This table gives 11 films with (100) faces with their ionisation energy, minimum direct gap and electron affinity, calculated in VASP with LAK. The input structures are r2SCAN relaxed structures.

```
crystal,crystal structure,film,ionisation energy (eV),minimum direct gap (eV),electron affinity (eV)
MgBi2O6(100),P4_2/mnm,7.3 Å,8.24,1.19,7.075
GeO2(100),rutile,8.9 Å,8.95,3.17,5.779
PbSbS2Br(100),C2/m,20.5 Å,5.24,1.09,4.154
MgHg2Te3(100),I-4m2,9.2 Å,5.31,1.28,4.036
SnPbTeSe(100),P4/nmm,6.6 Å,4.24,0.53,3.912
Ge(100),P4_32_12,"14.8 Å, H-capped",5.06,1.50,3.558
Ag3PS4(100),Pmn2_1,7.5 Å,5.98,2.70,3.336
ZrSe2(100),Pca2_1,13.3 Å,4.45,1.37,3.244
PbHBrO(100),Pnma,3.6 Å,6.26,3.32,3.211
KMgBi(100),P4/nmm,12.2 Å,3.54,0.50,3.036
ScTaO4(100),I-4m2,3.9 Å,7.69,5.29,2.844
```

Minimum direct gap tends to be larger where ionisation energy is higher. MgBi2O6(100) and Ge(100) go against this: MgBi2O6(100) has the higher ionisation energy (8.24 eV against 5.06 eV) but the smaller minimum direct gap (1.19 eV against 1.50 eV).

GeO2(100) is another exception: its ionisation energy is higher than that of ScTaO4(100) (8.95 eV against 7.69 eV), yet its minimum direct gap is smaller (3.17 eV against 5.29 eV). For the 4 crystals that contain oxygen, mean minimum direct gap is 3.24 eV. For all others it is 1.28 eV. The largest minimum direct gap belongs to ScTaO4(100) (5.29 eV), the smallest minimum direct gap to KMgBi(100) (0.50 eV).